For 6 crystals of space group P-42m that contain sulfur, we calculated the lattice parameter c, elastic constant C44 and Young's modulus. The calculations used Stillinger-Weber and were carried out in LAMMPS 22 Jul 2025. The calculations did not produce the mean atomic mass. It follows from the formula of each crystal.

| crystal | c (Å) | C44 (GPa) | Young's modulus (GPa) | mean atomic mass (u) |
|---|---|---|---|---|
| Hg4Te2SeS | 6.2442 | 20.9 | 45 | 146.07 |
| Cd4Te2SeS | 6.2682 | 30.5 | 65 | 101.98 |
| Hg4TeSe2S | 6.1063 | 22.3 | 49 | 140.00 |
| Zn2CdHgS4 | 5.5713 | 26.0 | 74 | 71.50 |
| Zn4TeSe2S | 5.7374 | 40.6 | 87 | 72.39 |
| Cd4TeSe2S | 6.0839 | 33.7 | 74 | 95.91 |

The elastic constant C44 is highest for Zn4TeSe2S (40.6 GPa) and lowest for Hg4Te2SeS (20.9 GPa). Crystals with a higher Young's modulus tend to have a higher elastic constant C44 as well. Zn2CdHgS4 and Cd4Te2SeS break the pattern. The Young's modulus of Zn2CdHgS4, 74 GPa, is higher than the 65 GPa of Cd4Te2SeS. Even so, its elastic constant C44 is lower: 26.0 GPa against 30.5 GPa. The mean elastic constant C44 comes to 23.1 GPa for the 3 crystals that contain mercury. It comes to 34.9 GPa for all the others. The series Zn4TeSe2S 40.6 GPa, Cd4TeSe2S 33.7 GPa, Hg4TeSe2S 22.3 GPa swaps one element for the next one down its group. Each swap lowers the elastic constant C44.